A table of formation energy, density of states near the Fermi level and density for crystals of two elements

Using SIESTA with LDA, I calculated the formation energy, density of states near the Fermi level and density of 12 crystals of two elements, and these are the values.

```json
[
  {"crystal": "Ge3Sn", "structure": "R3m", "formation energy (eV/atom)": 0.0423, "DOS within 0.2 eV of the Fermi level (states/eV per atom)": 0.059, "density (g/cm³)": 5.45},
  {"crystal": "TaIr5", "structure": "C2/m", "formation energy (eV/atom)": -0.3700, "DOS within 0.2 eV of the Fermi level (states/eV per atom)": 0.842, "density (g/cm³)": 22.17},
  {"crystal": "Ga2Pt", "structure": "P4/mmm", "formation energy (eV/atom)": -0.2591, "DOS within 0.2 eV of the Fermi level (states/eV per atom)": 0.498, "density (g/cm³)": 10.65},
  {"crystal": "LiPt8", "structure": "I4/mmm", "formation energy (eV/atom)": -0.1779, "DOS within 0.2 eV of the Fermi level (states/eV per atom)": 0.987, "density (g/cm³)": 20.31},
  {"crystal": "TaTe2", "structure": "C2/m", "formation energy (eV/atom)": -0.3198, "DOS within 0.2 eV of the Fermi level (states/eV per atom)": 0.359, "density (g/cm³)": 9.61},
  {"crystal": "Ga2Ir", "structure": "P4/mmm", "formation energy (eV/atom)": -0.2478, "DOS within 0.2 eV of the Fermi level (states/eV per atom)": 0.432, "density (g/cm³)": 10.84},
  {"crystal": "Rh2Ru", "structure": "Immm", "formation energy (eV/atom)": 0.0086, "DOS within 0.2 eV of the Fermi level (states/eV per atom)": 0.912, "density (g/cm³)": 12.83},
  {"crystal": "FeW3", "structure": "Fm-3m", "formation energy (eV/atom)": 0.1620, "DOS within 0.2 eV of the Fermi level (states/eV per atom)": 0.647, "density (g/cm³)": 17.60},
  {"crystal": "IrP4", "structure": "Immm", "formation energy (eV/atom)": 0.0489, "DOS within 0.2 eV of the Fermi level (states/eV per atom)": 0.264, "density (g/cm³)": 7.06},
  {"crystal": "NbSi2", "structure": "P6_222", "formation energy (eV/atom)": -0.6546, "DOS within 0.2 eV of the Fermi level (states/eV per atom)": 0.391, "density (g/cm³)": 5.83},
  {"crystal": "VP", "structure": "NiAs type", "formation energy (eV/atom)": -0.9349, "DOS within 0.2 eV of the Fermi level (states/eV per atom)": 0.602, "density (g/cm³)": 5.35},
  {"crystal": "NiPt3", "structure": "Cu3Au type", "formation energy (eV/atom)": -0.0541, "DOS within 0.2 eV of the Fermi level (states/eV per atom)": 1.599, "density (g/cm³)": 19.56}
]
```

Most crystals with a higher density also have a higher density of states near the Fermi level. One exception is TaTe2: its density is higher than that of VP (9.61 g/cm³ against 5.35 g/cm³), yet its density of states near the Fermi level is lower (0.359 states/eV per atom against 0.602 states/eV per atom). The density ranges from 5.35 g/cm³ for VP to 22.17 g/cm³ for TaIr5. For the 3 crystals that contain platinum, the density averages 16.84 g/cm³, while the others average 10.75 g/cm³.